### Point defects in crystals that contain oxygen: distance to the site's neighbours and change in volume per atom

In this section we look at 15 point defects in crystals that contain oxygen, whose distance to the site's neighbours and change in volume per atom were calculated with HSE06 in the unnamed code and are given in the table below.

```
crystal	crystal structure	defect	mean distance to neighbours (Å)	change in volume (%)
SiO2	I-42d	6.25% Fe	1.76	0.2
V2O5	C2/c	10% N	1.85	1.4
YVO4	I4_1/a	Hf-doped, cell of 24 atoms	1.97	3.0
ZrO2	P4_2/nmc	Au-doped, cell of 48 atoms	1.99	2.1
ScTaO4	P2/c	12.5% Hf	2.07	0.9
Al2O3	R-3c	Nb-doped, cell of 70 atoms	2.09	2.0
La2CuO4	I4/mmm	Te-doped, cell of 35 atoms	2.16	2.4
YGaO3	P6_3cm	P-doped, cell of 30 atoms	2.17	4.4
Sr4SnO6	R-3c	Pb-doped, cell of 44 atoms	2.18	0.9
Ta2VO6	P4_2/mnm	F-doped, cell of 36 atoms	2.19	0.4
RuO2	rutile	25% Cd	2.22	7.7
In2O3	R-3c	Li-doped, cell of 30 atoms	2.22	0.3
Si2N2O	Cmc2_1	25% Sb	2.46	5.4
Sr2Hf3O8	C2/m	P-doped, cell of 26 atoms	2.60	3.5
Bi2S3O12	C2/c	Sb-doped, cell of 34 atoms	2.60	0.7
```

Comparing the change in volume per atom with the distance to the site's neighbours, we find no clear pattern connecting the two for these crystals. Of the crystals in the table, RuO2 with 25% Cd has the largest change in volume per atom, 7.7 %, and SiO2 with 6.25% Fe the smallest, 0.2 %.